# Electron affinity, band gap and ionisation energy for a set of single layers

The table lists electron affinity, band gap and ionisation energy for 8 single layers. All values were calculated with SCAN in VASP. Before these calculations, all structures had been relaxed with PBE.

```
crystal   electron affinity (eV)  band gap (eV)  ionisation energy (eV)
MgZnCl4                    3.228            5.1                    8.37
BiCl3                      4.551            3.6                    8.16
BiBr3                      4.398            3.2                    7.62
BiI3                       4.094            2.8                    6.86
Bi2TeSe2                   4.953            1.2                    6.18
Mo2TeS3                    4.005            1.6                    5.57
BiSbTe3                    4.540            0.8                    5.32
PbO                        1.926            2.8                    4.75
```

On the whole, band gap follows ionisation energy: where the ionisation energy is higher, the band gap tends to be larger. Compare Bi2TeSe2 with PbO. Bi2TeSe2 has the higher ionisation energy, 6.18 eV against 4.75 eV, and still its band gap of 1.2 eV is smaller than the 2.8 eV of PbO.